I calculated the transverse speed of sound, effective electron mass, band gap and longitudinal speed of sound of 14 crystals of space group Imm2 with r2SCAN, using the unnamed code, and the values are collected below.

```
crystal	transverse speed of sound (km/s)	electron mass (mₑ)	band gap (eV)	longitudinal speed of sound (km/s)
LuYAl2O6	4.000	0.80	5.133	7.19
LaYAl2O6	4.545	0.78	4.673	7.86
Mg3SeS2	2.824	0.25	3.582	5.75
ScGa2N3	3.681	0.31	2.850	7.25
Zn3SeS2	2.721	0.17	2.314	5.10
Al5AsP3N	4.421	0.33	1.586	7.80
Cd3SeS2	1.810	0.13	1.304	3.97
TiSnP2N6	3.389	0.83	1.214	7.81
BaSrCa2Sb2O	2.362	0.23	1.095	4.00
Ga5AsP3N	3.558	0.12	0.873	6.10
In3AsP2	2.547	0.05	0.679	4.64
Cs3Rb2Ca2As3	1.752	0.24	0.640	3.07
Na2LiLu3Rh3Sb3	2.296	0.24	0.428	4.21
In3As2P	2.410	0.03	0.368	4.39
```

LaYAl2O6 has the highest longitudinal speed of sound in the table (7.86 km/s), and Cs3Rb2Ca2As3 has the lowest longitudinal speed of sound (3.07 km/s). Crystals with a higher longitudinal speed of sound mostly have a higher transverse speed of sound as well. TiSnP2N6 and LuYAl2O6 go against this. TiSnP2N6 has the higher longitudinal speed of sound of the two (7.81 km/s against 7.19 km/s), but its transverse speed of sound of 3.389 km/s is lower than the 4.000 km/s of LuYAl2O6. LaYAl2O6 and TiSnP2N6 have nearly the same longitudinal speed of sound (7.86 km/s and 7.81 km/s) but clearly different transverse speeds of sound (4.545 km/s and 3.389 km/s). Split by whether they contain aluminium, the crystals give mean longitudinal speeds of sound of 7.62 km/s (the 3 that do) and 5.12 km/s (the rest).